For 13 crystals that contain sulfur, the volume per atom and band gap were calculated with r2SCAN+rVV10 using the unnamed code, and the results are given below. Unlike the other columns, the mean atomic mass follows directly from each formula.

```
crystal,mean atomic mass (u),volume per atom (Å³),band gap (eV)
H12C11S (P-1),7,9.030,2.797
Li12Mn4SO11 (Amm2),18,10.496,0.389
HgSO4 (Pmn2_1),49,12.569,2.014
ZnCr2S4 (spinel),43,17.680,0.877
LiAlS2 (I-42d),25,19.569,3.930
CdCu2SnS4 (I-42m),61,20.910,0.282
PdGeS3 (C2/m),55,21.400,1.324
Sc2Ge2Se2S3 (P3m1),54,21.650,1.014
ScNb2InSe4S4 (Cm),66,23.137,0.000
HfSeS (C2/m),97,23.869,1.032
Pb3SeS2 (I4/mmm),127,27.187,0.543
ZnSnS2 (P-6m2),62,27.238,0.764
BaSnS2 (P2_1/c),80,28.805,2.007
```

A larger volume per atom is, as a rule, accompanied by a higher mean atomic mass. LiAlS2 departs from this pattern relative to HgSO4. Its volume per atom is larger, 19.569 Å³ against 12.569 Å³, while its mean atomic mass is lower, 25 u against 49 u. BaSnS2 has the largest volume per atom, 28.805 Å³, while H12C11S has the smallest, 9.030 Å³. Calculations of this kind do not show whether all of these crystals can be made. Some exist only on paper.